Computed change in volume per atom and distance to the site's neighbours of selected point defects in crystals that contain indium

Here we collect calculated change in volume per atom and distance to the site's neighbours for 13 point defects in crystals that contain indium. The calculations used r2SCAN and were run in VASP 6.6.1.

| crystal | crystal structure | defect | change in volume (%) | mean distance to neighbours (Å) |
|---|---|---|---|---|
| In4Te3 | R-3m | 16.7% Cl | 2.03 | 3.2487 |
| NaInSe2 | R-3m | Si-doped, cell of 28 atoms | −1.67 | 2.6258 |
| GaInAs2 | Cm | 16.7% S | 0.49 | 2.5368 |
| AlGa2In3Sb6 | P3m1 | Pb-doped, cell of 36 atoms | 1.17 | 2.9228 |
| Al2InN3 | P3m1 | Cd-doped, cell of 48 atoms | −0.08 | 2.1749 |
| Al2In2PN3 | Pmm2 | 8.33% Ge | 4.73 | 2.3779 |
| In3SbAsP | Cm | 16.7% S | −0.60 | 2.7039 |
| Sr2Al7In | C222 | 16.7% Ba | 0.77 | 3.5526 |
| In5AgS8 | F-43m | 20% Zn | −3.64 | 2.5406 |
| GaInAsN | P3m1 | Pb-doped, cell of 36 atoms | 1.84 | 2.4991 |
| SrInSn | P6_3/mmc | 25% Hg | −0.65 | 3.1614 |
| InAu2Sb | Pmmn | 12.5% Pb | 0.93 | 2.9816 |
| AlIn3AsP3 | P3m1 | 16.7% Si | 0.93 | 2.5896 |

Sr2Al7In with 16.7% Ba has the largest distance to the site's neighbours in the table (3.5526 Å), and Cd-doped Al2InN3 the smallest (2.1749 Å). Sorting the table by change in volume per atom does not bring the distance to the site's neighbours into any recognizable order. Averaged over the 3 crystals that contain nitrogen, the distance to the site's neighbours is 2.3506 Å. For the remaining crystals the mean is 2.8864 Å.